## Calculated distance to the site's neighbours, change in volume per atom, density of states near the Fermi level and substitution energy of point defects in crystals that contain niobium

11 point defects in crystals that contain niobium listed. Their distance to the site's neighbours, change in volume per atom, density of states near the Fermi level and substitution energy were calculated with PBE, run in the unnamed code.

```
crystal,crystal structure,defect,mean distance to neighbours (Å),change in volume (%),DOS within 0.4 eV of the Fermi level (states/eV per atom),substitution energy (eV)
NbN,WC type,"P-doped, −0.5% biaxial strain in the (0001) plane, cell of 54 atoms",2.3436,0.806,0.128,2.80
NbAl10Mo,R-3,"Ga-doped, cell of 48 atoms",2.8333,0.082,0.233,0.27
HfNbAl6,C2/m,"Ge-doped, cell of 24 atoms",2.8982,-0.337,0.241,0.14
TiTaNbSi6,P2,"In-doped, cell of 36 atoms",2.7871,1.875,0.293,1.85
Ta2Nb3C5,R-3m,"Zr-doped, cell of 40 atoms",2.2869,0.661,0.345,-0.67
Ta2NbGe6,C222,"Ti-doped, cell of 36 atoms",2.7948,-0.185,0.348,-0.69
Ta2NbC3,P-3m1,"V-doped, cell of 24 atoms",2.2016,-1.405,0.354,0.54
HfNb3C2N2,P-6m2,"O-doped, cell of 32 atoms",2.3011,0.210,0.370,-1.57
TaNb3C3,R3m,"V-doped, cell of 28 atoms",2.0278,-1.022,0.411,0.39
TaNbC,P2/m,"Hf-doped, cell of 24 atoms",2.2674,0.906,0.412,0.04
TaNbC2,P-6m2,"V-doped, cell of 36 atoms",2.1132,-0.972,0.448,0.42
```

Density of states near the Fermi level runs from 0.128 states/eV per atom for P-doped NbN up to 0.448 states/eV per atom for V-doped TaNbC2. Density of states near the Fermi level and distance to the site's neighbours tend to move in opposite directions here. There are exceptions. Compare Ge-doped HfNbAl6 and P-doped NbN. Ge-doped HfNbAl6 has the higher density of states near the Fermi level, 0.241 states/eV per atom against 0.128 states/eV per atom. But its distance to the site's neighbours is larger, 2.8982 Å against 2.3436 Å. All defects here are neutral. Energies refer to exchange of atoms with the pure elements.